The table below lists the densities of states near the Fermi level of 10 crystals of space group P-6m2 that contain sulfur, as calculated with LDA in FLEUR MaX-R8.1. These calculations start from structures relaxed in a preceding step with r2SCAN+D3(BJ). The mean atomic mass listed here is derived from the formula, not computed by the workflow.

```
crystal    mean atomic mass (u)  DOS within 0.2 eV of the Fermi level (states/eV per atom)
HfMoS4                       67                                                      0.203
TiMoS4                       45                                                      0.280
TaMoS4                       68                                                      0.406
ReWSe2S2                     99                                                      0.437
NbMoS4                       53                                                      0.454
ReMoSe2S2                    84                                                      0.460
TiSnS4                       49                                                      0.484
TaSnS4                       71                                                      0.525
NbSnS4                       57                                                      0.644
NbReSe2S2                    84                                                      0.729
```

Sorting the table by mean atomic mass does not bring the density of states near the Fermi level into any recognisable order. Averaged over the 3 crystals that contain niobium, the density of states near the Fermi level is 0.609 states/eV per atom. For the rest of the table the mean is 0.399 states/eV per atom.